Below are 15 crystals of two elements with their volume per atom and net spin moment per atom. All values were calculated in SIESTA at the LDA level. Volumes from LDA tend to be a little too small, which makes the densities a little too high.

```
crystal             volume per atom (Å³)  net moment per atom (μB)
FeO (rock salt)                      9.3                     1.991
CrSb (NiAs type)                    19.0                     1.276
MnSi (zinc blende)                  17.9                     1.077
CoF2 (rutile)                       10.8                     1.000
MnW (Cmmm)                          13.1                     0.570
MnB2 (P6/mmm)                        7.2                     0.558
Ni3Pd (Pmm2)                        11.3                     0.556
Co2Ru (Amm2)                        11.0                     0.448
V3Se4 (C2/m)                        17.1                     0.278
VTe2 (P6_3/mmc)                     23.9                     0.190
MnSi (NiAs type)                    11.0                     0.000
CoRu3 (Pmm2)                        12.4                     0.000
NiO (R-3m)                           8.4                     0.000
CoO (R-3m)                           8.4                     0.000
CoW (CsCl type)                     12.7                     0.000
```

For CoF2 and MnSi (NiAs type) the volume per atom is almost equal (10.8 Å³, 11.0 Å³), while the net spin moment per atom is 1.000 μB for the first and 0.000 μB for the second. Between the volume per atom and the net spin moment per atom there is no clear connection in this set.